## The minimum direct gap and formation energy of crystals that contain cerium

The table below gives the minimum direct gap and formation energy of 13 crystals that contain cerium, calculated with PBE in GPAW 26.7.0.

```
crystal       structure  minimum direct gap (eV)  formation energy (eV/atom)
BaCeO2F2            R3m                      1.9                      -3.464
CeO2           fluorite                      1.9                      -3.421
Ce2ZrO6           P-3m1                      1.7                      -3.381
CaCeZr2O7          Imma                      1.1                      -3.338
CeO2           I4_1/amd                      1.7                      -3.292
SrCeO3             P3m1                      1.9                      -3.077
CeAl2PbO6           R32                      0.3                      -2.582
CeSO       half-Heusler                      1.2                      -2.159
BaCeNCl3           Ima2                      1.4                      -2.030
CeIn2PbO6           R32                      0.6                      -1.831
CeTeO      half-Heusler                      0.7                      -1.212
Li2CeAs2          P-3m1                      0.7                      -0.993
CeAg2As2          P-3m1                      0.5                      -0.604
```

Where the formation energy is higher, the minimum direct gap is generally smaller. The tendency does not hold for CeTeO and CeAl2PbO6. Here the crystal with the higher formation energy, CeTeO (-1.212 eV/atom against -2.582 eV/atom), has the larger minimum direct gap (0.7 eV against 0.3 eV). Another exception is found for SrCeO3 and Ce2ZrO6. Of the two, SrCeO3 has the higher formation energy, at -3.077 eV/atom against -3.381 eV/atom, but its minimum direct gap (1.9 eV) is larger than that of Ce2ZrO6 (1.7 eV). The formation energy ranges from -3.464 eV/atom for BaCeO2F2 to -0.604 eV/atom for CeAg2As2.